A table of gap between filled and empty levels and maximum atomic spin moment for point defects in crystals that contain nitrogen

The gap between filled and empty levels and maximum atomic spin moment of 8 point defects in crystals that contain nitrogen fill the table below. None of these numbers is measured. The unnamed code computes them all with HSE06. The atomic positions and cell shapes are relaxed beforehand with PBE.

```
crystal       crystal structure                                                                  defect  gap between filled and empty levels (eV)  max. spin moment of an atom (μB)
Si3Ge3N8                   Imm2                                              Ga-doped, cell of 28 atoms                                      0.00                              0.13
AlN                 zinc blende                                              Cd-doped, cell of 54 atoms                                      0.00                              0.15
BaSrCa2N2Cl2                R3m                                              Te-doped, cell of 32 atoms                                      0.00                              0.22
InAlN2                       Cm                                                                16.7% Cd                                      0.08                              0.28
Y3InN4                     R-3m  In vacancy, +1.2% biaxial strain in the (0001) plane, cell of 31 atoms                                      0.00                              0.35
Si2GeN4                   I-42d                                            Si vacancy, cell of 27 atoms                                      1.51                              0.52
AlGaIn2N4                    Pm                                            Al vacancy, cell of 31 atoms                                      0.53                              0.56
Ge5SnN8                      Pm                              Ge vacancy (site 1 of 5), cell of 27 atoms                                      0.65                              0.65
```

Split the table in two: 3 crystals contain germanium and average a gap between filled and empty levels of 0.72 eV, and the remaining ones average 0.12 eV. Where the gap between filled and empty levels is larger, the maximum atomic spin moment tends to be larger too. The trend does not hold for InAlN2 with 16.7% Cd and the In vacancy in Y3InN4. The gap between filled and empty levels of InAlN2 with 16.7% Cd (0.08 eV) exceeds that of the In vacancy in Y3InN4 (0.00 eV), while the maximum atomic spin moment of InAlN2 with 16.7% Cd (0.28 μB) is smaller than the 0.35 μB of the In vacancy in Y3InN4.